Maximum gap near the Fermi level and defect formation energy for a set of point defects in crystals that contain tungsten

This section reports the maximum gap near the Fermi level and defect formation energy of 9 point defects in crystals that contain tungsten. The values were computed at the r2SCAN+D3(BJ) level using the unnamed plane-wave code.

```
crystal,crystal structure,defect,max. gap near the Fermi level (eV),defect formation energy (eV)
W2Mo3Se7S3,Cm,"S-on-Mo antisite (next to 6 Se), cell of 30 atoms",0.319,5.181
W2Mo2Se3S5,P3m1,"S vacancy (site 4 of 5), cell of 35 atoms",0.394,3.656
W4Se5S3,Cm,"S-on-W antisite (site 4 of 4), cell of 24 atoms",0.403,5.355
WSeS,P-6m2,"S vacancy (site 1 of 2), cell of 47 atoms",0.431,3.780
WMoSe2S2,Cm,"W vacancy, cell of 35 atoms",0.486,6.268
W3MoS8,P-6m2,"S vacancy (site 2 of 4), cell of 47 atoms",0.512,3.571
WMoS4,Pm,"S vacancy (site 2 of 4), cell of 35 atoms",0.599,3.346
W2Se3S,P3m1,"Se vacancy (site 1 of 3), cell of 23 atoms",0.682,3.168
WMo3Se8,P-6m2,"Se vacancy (site 1 of 4), cell of 35 atoms",0.816,3.318
```

A larger maximum gap near the Fermi level usually goes together with a lower defect formation energy in this table. The W vacancy in WMoSe2S2 and the S vacancy in W2Mo2Se3S5 run against this tendency. The W vacancy in WMoSe2S2 has the larger maximum gap near the Fermi level (0.486 eV against 0.394 eV), yet its defect formation energy is higher (6.268 eV against 3.656 eV). The maximum gap near the Fermi level ranges from 0.319 eV for the S-on-Mo antisite in W2Mo3Se7S3 to 0.816 eV for the Se vacancy in WMo3Se8. The defect energies are for neutral defects. They refer to atoms exchanged with the pure elements.